**Results: minimum direct gap and effective electron mass of crystals that contain oxygen**

This page collects the minimum direct gap and effective electron mass of 10 crystals that contain oxygen, as calculated with PBE in Quantum ESPRESSO 7.5. Structures were not relaxed in these runs but taken from a prior relaxation with PBEsol. The mean atomic mass depends only on the formula, so it is not an outcome of the calculations.

| crystal | structure | minimum direct gap (eV) | mean atomic mass (u) | electron mass (mₑ) |
|---|---|---|---|---|
| Li8SnO6 | R-3 | 4.15 | 18 | 0.622 |
| TiGeO4 | P-4m2 | 2.14 | 31 | 0.375 |
| Ca2ZrTiO6 | P4mm | 3.12 | 32 | 0.782 |
| GeO2 | P6_222 | 3.35 | 35 | 0.391 |
| HfSi2GeO8 | Cmm2 | 2.73 | 36 | 0.437 |
| LaTiAlGeO6 | F-43m | 2.73 | 38 | 0.441 |
| LaScO3 | Pnma | 4.03 | 46 | 1.255 |
| LaScO3 | P3m1 | 3.84 | 46 | 1.060 |
| HfGeO4 | P-42_1m | 2.64 | 53 | 0.434 |
| Ga2InBiO6 | P-3m1 | 1.79 | 56 | 0.255 |

The minimum direct gap ranges from 1.79 eV for Ga2InBiO6 up to 4.15 eV for Li8SnO6. On the whole, crystals with a larger effective electron mass also have a larger minimum direct gap, though the trend is not strict.

One exception is LaTiAlGeO6 against GeO2: LaTiAlGeO6 has the larger effective electron mass (0.441 mₑ against 0.391 mₑ), yet its minimum direct gap is smaller, at 2.73 eV compared with 3.35 eV. Averaged over the 3 entries that contain lanthanum, the minimum direct gap comes to 3.53 eV, against 2.85 eV for the remaining crystals.

These results say nothing about whether every crystal here can actually be made. Some are known only from calculations.